Calculated values only: net spin moment per atom and formation energy of 11 crystals that contain lithium, obtained with VASP at the PBE level.

| crystal | net moment per atom (μB) | formation energy (eV/atom) |
|---|---|---|
| LiMn2Se4 (spinel) | 0.986 | -0.62 |
| LiMnPO4 (Fdd2) | 0.714 | -2.09 |
| LiMnPO4 (R-3) | 0.714 | -2.06 |
| Li2MnCd2Si3 (Pn-3m) | 0.535 | 0.29 |
| Li2Fe3B2 (Pbam) | 0.501 | -0.11 |
| Li2Co3CuB (Fd-3m) | 0.363 | 0.07 |
| Li5Mg7Fe4 (R3m) | 0.301 | 0.23 |
| Li2VInO4 (P2/m) | 0.250 | -1.92 |
| Li2Cu3F6 (C2/m) | 0.091 | -1.75 |
| LiNiSi4 (I4/mcm) | 0.000 | -0.09 |
| LiAl6Ni6 (P6/mmm) | 0.000 | -0.52 |

Splitting the table, the 4 crystals that contain manganese give a mean net spin moment per atom of 0.737 μB, and the remaining ones 0.215 μB. Within this set, the net spin moment per atom cannot be read off from the formation energy.